Crystals of space group I-42m: mean nearest-neighbour distance and density

Below are calculated values of the mean nearest-neighbour distance and density for 14 crystals of space group I-42m. The method throughout was vdW-DF-C09, run in SIESTA. Unlike the other columns, the mean atomic mass is not a computed quantity but follows from the formula.

```
crystal	mean atomic mass (u)	mean nearest-neighbour distance (Å)	density (g/cm³)
BaNa2SiTe4	90	2.7889	4.4
Ag2HgSnSe4	106	2.6121	6.4
Au2HgSnSe4	129	2.6079	7.7
BaNa2SiSe4	66	2.5662	4.0
Au3AsSe4	123	2.5622	7.7
Ag3AsSe4	89	2.5199	5.6
Cu2HgSnSe4	95	2.4635	6.4
Cu2ZnSnSe4	78	2.4546	5.5
BaNa2SiS4	42	2.4318	2.9
Cu3AsSe4	73	2.4151	5.5
ZnAg2SnS4	66	2.4122	4.8
ZnCu2GeS4	49	2.2855	4.4
SrLi4Pb3N4	66	2.1661	6.3
KYNb2O6	41	2.1194	5.5
```

The largest mean nearest-neighbour distance in the table belongs to BaNa2SiTe4 (2.7889 Å), and the smallest to KYNb2O6 (2.1194 Å). By and large, the mean nearest-neighbour distance rises with the mean atomic mass. Crystals whose mean atomic mass is higher tend to have a mean nearest-neighbour distance that is larger. Compare Au3AsSe4 and BaNa2SiTe4. Although Au3AsSe4 has the higher mean atomic mass (123 u, with 90 u for BaNa2SiTe4), its mean nearest-neighbour distance is smaller, at 2.5622 Å against 2.7889 Å. Replacing one element by its heavier neighbour in the same group does not shift the mean nearest-neighbour distance consistently one way, as Cu2HgSnSe4 2.4635 Å, Ag2HgSnSe4 2.6121 Å, Au2HgSnSe4 2.6079 Å shows.